We calculate maximum atomic spin moments for 11 crystals of three elements with SCAN, running VASP, and list the results below. The structures come from an earlier relaxation with r2SCAN, a different method from the one used here. We take the mean atomic mass from the formula, not from the calculations.

```
crystal            max. spin moment of an atom (μB)  mean atomic mass (u)
CrPO4 (Cmcm)                                   2.84                  24.5
Ni3TeO6 (R3)                                   1.68                  40.0
InFeO3 (R3c)                                   4.15                  43.7
TiTaO4 (Pmmm)                                  0.53                  48.8
HfVO4 (Pc)                                     1.01                  48.9
FeWO4 (P2/c)                                   3.71                  50.6
Sc2Os2O7 (Fd-3m)                               1.62                  52.9
BiFeO3 (R3c)                                   3.96                  62.6
Hf2Ru3N5 (I4/mmm)                              1.07                  73.0
Fe6CoPt (P4/mmm)                               2.96                  73.6
InCo4Bi (P-6m2)                                1.79                  93.3
```

The maximum atomic spin moment spans from 0.53 μB for TiTaO4 to 4.15 μB for InFeO3. We find no clear link between the mean atomic mass and the maximum atomic spin moment for these crystals.